Crystals of space group P-6m2 compared by elastic constant C33, density and elastic constant C44

Each row of the table is one of 16 crystals of space group P-6m2, and the columns give the elastic constant C33, density and elastic constant C44. These values were obtained by calculation with MACE-MPA-0 in MACE 0.3.16.

| crystal | C33 (GPa) | density (g/cm³) | C44 (GPa) |
|---|---|---|---|
| In3ICl2 | 31 | 4.0 | 5.0 |
| Mg2Cd2AgAu | 96 | 8.0 | 8.8 |
| CaCdAsI | 87 | 4.3 | 9.7 |
| NiAuPd2Ge2 | 152 | 11.1 | 10.5 |
| CsCa4AsO3 | 36 | 2.9 | 11.0 |
| InAgPb2 | 51 | 9.0 | 12.0 |
| CaMg4Zr | 56 | 2.5 | 12.6 |
| Sc2AgAuO4 | 283 | 6.7 | 14.1 |
| Al2Ni7Pb2 | 200 | 9.3 | 15.1 |
| Ca3NbAs2C | 100 | 3.9 | 18.3 |
| Cu2SnBi | 99 | 9.2 | 28.0 |
| Mn2CoCuGe2 | 172 | 7.9 | 40.3 |
| TiAl6Co | 226 | 3.6 | 54.7 |
| TiMnFe4 | 238 | 7.4 | 73.5 |
| HfNb3C2N2 | 438 | 9.3 | 129.4 |
| TaNbP2 | 397 | 9.0 | 142.6 |

Sort the rows by elastic constant C44 and the elastic constant C33 mostly climbs along with it, so a higher elastic constant C44 usually means a higher elastic constant C33. Mn2CoCuGe2 and Sc2AgAuO4 run against this tendency. Mn2CoCuGe2 has the higher elastic constant C44 of the two (40.3 GPa and 14.1 GPa), while its elastic constant C33 is lower (172 GPa and 283 GPa). A mean elastic constant C33 of 312 GPa for the 3 crystals that contain niobium stands against 133 GPa for all the others. Start by finding the ends of the range. HfNb3C2N2 has the highest elastic constant C33 in the table, 438 GPa, and In3ICl2 has the lowest elastic constant C33, 31 GPa. It is worth remembering that not all of these crystals may be possible to make. Calculations like these cannot tell us that, and some exist only on paper.